We consider 13 crystals that contain magnesium. Their band gap and mean nearest-neighbour distance were calculated with SIESTA 5.4.2 at the PBE level and are listed below.

| crystal | band gap (eV) | mean nearest-neighbour distance (Å) |
|---|---|---|
| Mg3CdF8 (Cmcm) | 4.941 | 2.05 |
| CsMgBr3 (P6_3/mmc) | 4.080 | 2.94 |
| MgSc2O4 (spinel) | 3.881 | 2.08 |
| Mg4Zn3O7 (R3m) | 2.343 | 2.14 |
| MgSnO3 (R-3) | 2.202 | 2.09 |
| MgZnO2 (P4/mmm) | 1.524 | 2.15 |
| MgSi2Ge2Sn3N8 (P1) | 1.091 | 1.92 |
| CaMgGe (half-Heusler) | 0.948 | 2.95 |
| Mg10GaTl (C2) | 0.000 | 3.11 |
| MgIn3 (R-3m) | 0.000 | 3.30 |
| MgCu2 (P6/mmm) | 0.000 | 2.56 |
| Mg2InPO2 (I4/mmm) | 0.000 | 2.23 |
| Mg5In (P-62m) | 0.000 | 3.18 |

The mean nearest-neighbour distance ranges from 1.92 Å for MgSi2Ge2Sn3N8 to 3.30 Å for MgIn3. The mean nearest-neighbour distance and the band gap tend to move in opposite directions: where the mean nearest-neighbour distance is larger, the band gap is usually smaller. CsMgBr3 and MgSi2Ge2Sn3N8 form an exception: with mean nearest-neighbour distance values of 2.94 Å and 1.92 Å, the band gap of CsMgBr3 (4.080 eV) is larger than that of MgSi2Ge2Sn3N8 (1.091 eV). With mean nearest-neighbour distance values of 2.94 Å and 2.95 Å, CsMgBr3 and CaMgGe are close in this respect. Their band gaps, 4.080 eV and 0.948 eV, are not.

Measured band gaps are usually larger than those calculated with PBE.